Summary of calculated elastic constant C33, mean nearest-neighbour distance and Debye temperature in crystals of space group P4/mmm that contain platinum

Here we summarize PET-OMat-S calculations in UPET 0.3.1 of the elastic constant C33, mean nearest-neighbour distance and Debye temperature for 10 crystals of space group P4/mmm that contain platinum.

```
crystal     C33 (GPa)  mean nearest-neighbour distance (Å)  elastic Debye temperature (K)
Al6CoPtRh4     218.03                                2.579                            409
Fe3Ni2Pt       271.58                                2.532                            416
Fe6CuPt        147.36                                2.542                            304
MnCoNiPt       213.03                                2.537                            388
TaMn6PtN2      240.11                                2.076                            419
TiAlPt2        252.89                                2.687                            298
AlNi6Pt        259.10                                2.520                            419
ZnAl3Pt12      267.91                                2.751                            274
LuGa2Pt        131.60                                2.889                            221
InPt5Pb        204.04                                2.840                            213
```

The 3 crystals that contain nickel have a mean Debye temperature of 408 K, and the others one of 305 K. The Debye temperature and the mean nearest-neighbour distance tend to move in opposite directions, so a higher Debye temperature usually comes with a smaller mean nearest-neighbour distance. The trend does not hold for Al6CoPtRh4 and Fe6CuPt. With 409 K against 304 K, Al6CoPtRh4 has the higher Debye temperature, and still its mean nearest-neighbour distance, at 2.579 Å, is larger than that of Fe6CuPt, at 2.542 Å.